Here we compare 8 crystals of space group C2/m. For each one the table gives the formation energy, effective electron mass, effective hole mass and volume per atom. The values come from r2SCAN calculations in the unnamed code.

```
crystal,formation energy (eV/atom),electron mass (mₑ),hole mass (mₑ),volume per atom (Å³)
ScZn2Al2InO8,-2.6185,0.3,1.530,10.8
Sn2Te5,-0.0969,0.2,0.126,36.8
SrCaCd4P4,-0.7319,0.1,0.211,23.2
Sc5InN6,-1.7994,0.3,0.417,11.6
Al2O3,-3.2905,0.4,4.050,9.4
Zn2Cd2SiGeS8,-0.5844,0.3,1.071,19.9
Ca2Mg4Te3S3,-1.5202,0.5,0.438,24.4
YAl4N5,-1.3727,0.6,0.514,9.9
```

As a rule, a larger volume per atom comes with a higher formation energy. The rule is a tendency, not a law. An exception is Sc5InN6 against YAl4N5: Sc5InN6 has the larger volume per atom of the two (11.6 Å³ against 9.9 Å³), yet its formation energy of -1.7994 eV/atom is lower than that of YAl4N5 (-1.3727 eV/atom). Another exception comes from Ca2Mg4Te3S3 and Zn2Cd2SiGeS8. The volume per atom of Ca2Mg4Te3S3 is 24.4 Å³, and that of Zn2Cd2SiGeS8 is 19.9 Å³. So Ca2Mg4Te3S3 has the larger volume per atom. Still, its formation energy of -1.5202 eV/atom is lower than the -0.5844 eV/atom of Zn2Cd2SiGeS8. The mean formation energy is -2.4272 eV/atom for the 3 crystals that contain aluminium and -0.9466 eV/atom for all others. Al2O3 shows the lowest formation energy, -3.2905 eV/atom. Sn2Te5 shows the highest, -0.0969 eV/atom.